Using the unnamed code with PBEsol, we computed the formation energy, effective electron mass, minimum optical phonon frequency and band gap of 10 crystals that contain sodium. The table summarizes the results.

| crystal | formation energy (eV/atom) | electron mass (mₑ) | min. optical phonon at Γ (cm⁻¹) | band gap (eV) |
|---|---|---|---|---|
| NaLiO2 (P6_3/mmc) | −1.11 | 1.31 | 72.0 | 2.21 |
| Na2H6SeSO10 (P1) | −1.29 | 0.87 | 56.3 | 4.04 |
| NaNbO3 (R3c) | −2.56 | 0.85 | 84.6 | 2.73 |
| BaNa2SiS4 (I-42m) | −1.35 | 0.48 | 75.6 | 2.84 |
| NaAlO2 (R-3m) | −2.59 | 0.39 | 197.7 | 4.92 |
| NaNbS3 (R3c) | −0.93 | 0.39 | 14.5 | 0.74 |
| Na2HIO (Pnma) | −1.36 | 0.39 | 26.4 | 3.35 |
| K2Na2I2O (I4/mmm) | −1.34 | 0.31 | 15.5 | 1.43 |
| NaScZn4N4 (P2/m) | −0.37 | 0.14 | −78.5 | 0.86 |
| NaAsSe2 (R-3m) | −0.52 | 0.14 | 86.0 | 0.70 |

Crystals with a higher formation energy tend to have a smaller band gap. Despite a formation energy of −1.29 eV/atom, higher than the −2.56 eV/atom of NaNbO3, Na2H6SeSO10 has a band gap of 4.04 eV, which is larger than the 2.73 eV of NaNbO3. Where the table lists a negative phonon frequency, read it as imaginary. The structure is then not stable in this form. Whether every one of these crystals can actually be made is not settled by such calculations. Some of them exist only on paper.